This table gives calculated values of the minimum direct gaps for 9 crystals that contain iodine, obtained with PBE0@PBE in GPAW. Structural relaxation preceded the calculations and was done with PBEsol. The mean atomic mass is obtained from the formula alone and is not an outcome of the calculations.

```
crystal    structure  mean atomic mass (u)  minimum direct gap (eV)
TlAsI4          Cmmm                131.15                    1.591
Rb2SI3Br3        R3m                 91.49                    2.456
AgI        rock salt                117.39                    4.291
NaI        rock salt                 74.95                    5.402
RbI        rock salt                106.18                    5.611
CsI        rock salt                129.91                    5.707
KI         rock salt                 83.00                    5.731
NaIO3          P2_13                 39.58                    5.825
LiI        rock salt                 66.92                    6.179
```

LiI has the largest minimum direct gap in the table (6.179 eV). The smallest minimum direct gap is found for TlAsI4 (1.591 eV). There is a general tendency for the minimum direct gap to be smaller where the mean atomic mass is higher.

Compare CsI (mean atomic mass 129.91 u, minimum direct gap 5.707 eV) with Rb2SI3Br3 (mean atomic mass 91.49 u, minimum direct gap 2.456 eV). The mean atomic mass is higher for CsI, but the minimum direct gap is larger, contrary to the tendency. Replacing one element by the element below it in the same group does not shift the minimum direct gap in a fixed direction: LiI 6.179 eV, NaI 5.402 eV, KI 5.731 eV, RbI 5.611 eV, CsI 5.707 eV. Although the mean atomic mass of TlAsI4 (131.15 u) is close to that of CsI (129.91 u), the minimum direct gap of TlAsI4 is 1.591 eV, clearly different from the 5.707 eV of CsI.